**Table of transverse speed of sound, longitudinal speed of sound and maximum zone-centre phonon frequency without LO shift for crystals of space group Cm that contain palladium**

For 7 crystals of space group Cm that contain palladium, the table gives the transverse speed of sound, longitudinal speed of sound and maximum zone-centre phonon frequency without LO shift as calculated in LAMMPS at the EAM level.

```
crystal	transverse speed of sound (km/s)	longitudinal speed of sound (km/s)	max. phonon at Γ, no LO shift (cm⁻¹)
NiCuAgPd	1.9	4.33	235
Co3Ni3Pd4	2.1	4.65	267
Fe3CoNiPd	2.2	4.77	268
CoPd2Pt	2.2	4.90	238
CoNiPd2	2.2	4.82	256
Fe3Co3Ni4Pd2	2.4	4.90	283
Co5NiPd	2.4	5.14	291
```

The maximum zone-centre phonon frequency without LO shift ranges from 235 cm⁻¹ for NiCuAgPd to 291 cm⁻¹ for Co5NiPd. Compared pair by pair, the crystal whose transverse speed of sound is higher usually has the higher maximum zone-centre phonon frequency without LO shift too. The tendency does not hold for CoPd2Pt and Co3Ni3Pd4. Although CoPd2Pt has a higher transverse speed of sound (2.2 km/s against 2.1 km/s), its maximum zone-centre phonon frequency without LO shift of 238 cm⁻¹ is lower than the 267 cm⁻¹ of Co3Ni3Pd4.